**Crystals that contain sulfur: formation energy, band gap and mean nearest-neighbour distance**

Calculated formation energy, band gap and mean nearest-neighbour distance (method WC, code SIESTA) are tabulated for 10 crystals that contain sulfur.

```
crystal      structure  formation energy (eV/atom)  band gap (eV)  mean nearest-neighbour distance (Å)
HfTi3S8           Cmmm                     -1.4541          0.000                                2.369
InTlAg2S4          I-4                     -0.3357          0.000                                2.513
Cu2AuAsS4        P-42m                     -0.0621          0.000                                2.308
Ag2AuAsS4        P-42m                      0.0423          0.000                                2.382
Cu3S2             P4mm                     -0.1770          0.000                                2.302
ZrTiS4        P2_12_12                     -1.4610          0.261                                2.387
Mg3Pb3Se2S4         Cm                     -1.0361          1.020                                2.738
Ca2Zn2S3O         Pmm2                     -1.5117          1.641                                2.420
CsInS2          I4/mcm                     -1.0510          2.098                                2.762
CsLi3S2          P-3m1                     -1.0689          2.593                                2.503
```

Crystals with a larger mean nearest-neighbour distance tend to have a larger band gap as well. Compare InTlAg2S4 and ZrTiS4: mean nearest-neighbour distance 2.513 Å and 2.387 Å, band gap 0.000 eV and 0.261 eV. Despite the larger mean nearest-neighbour distance, InTlAg2S4 has the smaller band gap. Mg3Pb3Se2S4 versus CsLi3S2 is a further counterexample: the mean nearest-neighbour distance is larger for Mg3Pb3Se2S4 (2.738 Å against 2.503 Å), whereas the band gap is smaller for Mg3Pb3Se2S4 (1.020 eV against 2.593 eV). InTlAg2S4 and CsLi3S2 have nearly the same mean nearest-neighbour distance (2.513 Å and 2.503 Å) but clearly different band gaps (0.000 eV and 2.593 eV).